We consider 6 point defects in crystals that contain oxygen. Their gap between filled and empty levels, maximum shift of a host atom and outward shift of the neighbours were computed in VASP 6.6.1 at the r2SCAN level and are listed below.

```
crystal      crystal structure                                             defect  gap between filled and empty levels (eV)  max. shift of a host atom (Å)  mean outward shift of neighbours (Å)
SiGeO4                    Pnc2                Si-on-Ge antisite, cell of 24 atoms                                      4.27                            0.1                                 -0.07
BiSbO4                    C2/c                Sb-on-Bi antisite, cell of 36 atoms                                      3.08                            0.1                                 -0.02
Cd4SiGeO8                 P2/m         O vacancy (next to 1 Si), cell of 27 atoms                                      0.19                            0.2                                  0.23
Li2TaNbO6                   R3  Nb-on-Li antisite (site 2 of 2), cell of 40 atoms                                      0.71                            0.2                                  0.01
Mg2BiSb3O12               Cmm2          O vacancy (site 2 of 6), cell of 35 atoms                                      0.49                            0.2                                  0.03
NaSbO2                    C2/c                        O vacancy, cell of 31 atoms                                      1.02                            0.3                                 -0.06
```

The gap between filled and empty levels and the outward shift of the neighbours tend to move in opposite directions. Where the gap between filled and empty levels is larger, the outward shift of the neighbours is mostly smaller. Not every pair follows this. The Sb-on-Bi antisite in BiSbO4 has a gap between filled and empty levels of 3.08 eV, and the O vacancy in NaSbO2 one of 1.02 eV. The outward shift of the neighbours of the Sb-on-Bi antisite in BiSbO4 is larger, however, at -0.02 Å compared with -0.06 Å. Of all entries, the Si-on-Ge antisite in SiGeO4 has the largest gap between filled and empty levels (4.27 eV). At the other end stands the O vacancy in Cd4SiGeO8, with 0.19 eV.